## The formation energy and volume per atom of crystals that contain tellurium

This table covers 7 crystals that contain tellurium. Their formation energy and volume per atom were obtained from calculations with PBEsol in the unnamed plane-wave code. Unlike the other columns, the mean atomic mass derives from the formula rather than from the calculations.

| crystal | structure | formation energy (eV/atom) | volume per atom (Å³) | mean atomic mass (u) |
|---|---|---|---|---|
| CdPb3Te4 | Pm-3m | -0.32 | 31.85 | 155.55 |
| SnPbTeSe | P4/mmm | -0.38 | 29.92 | 133.12 |
| MgHgTe2 | I-42d | -0.47 | 33.90 | 120.02 |
| CdPbTeS | Pmm2 | -0.35 | 26.55 | 119.82 |
| Na4AgAu3Te2Se2 | Fmm2 | -0.44 | 22.81 | 100.32 |
| K2Ag8Te3Se3 | Pmm2 | -0.27 | 24.44 | 97.55 |
| MgPb2TeO6 | Fm-3m | -1.51 | 12.67 | 66.23 |

The volume per atom ranges from 12.67 Å³ for MgPb2TeO6 to 33.90 Å³ for MgHgTe2. Crystals with a higher mean atomic mass generally have a larger volume per atom as well. One departure from the trend concerns CdPb3Te4 and MgHgTe2. The mean atomic mass is 155.55 u for CdPb3Te4 and 120.02 u for MgHgTe2, while the volume per atom is 31.85 Å³ and 33.90 Å³ respectively, so the volume per atom of CdPb3Te4 is smaller.